Calculated density of states near the Fermi level and lattice parameter a for crystals of space group Pm-3m that contain carbon

For 11 crystals of space group Pm-3m that contain carbon, the density of states near the Fermi level and lattice parameter a given here were computed with MS2, using VASP.

| crystal | DOS within 0.2 eV of the Fermi level (states/eV per atom) | a (Å) |
|---|---|---|
| Ti4C3N | 0.2 | 4.30 |
| NbC | 1.0 | 4.38 |
| Ta3VC4 | 0.4 | 4.39 |
| Ta3WC4 | 0.3 | 4.42 |
| Ta3MoC4 | 0.4 | 4.43 |
| ZrTa3C4 | 0.3 | 4.50 |
| Sc3AlC | 0.1 | 4.51 |
| Sc3SnC | 0.5 | 4.53 |
| Sc3PbC | 0.5 | 4.55 |
| Hf4BC3 | 0.3 | 4.65 |
| Zr4C3N | 0.2 | 4.67 |

No consistent pattern links the density of states near the Fermi level to the lattice parameter a among these crystals. The largest lattice parameter a in the set belongs to Zr4C3N (4.67 Å), and the smallest belongs to Ti4C3N (4.30 Å). With a lattice parameter a of 4.38 Å for NbC and 4.39 Å for Ta3VC4, the two are close in this respect, whereas the density of states near the Fermi level is 1.0 states/eV per atom for NbC and 0.4 states/eV per atom for Ta3VC4.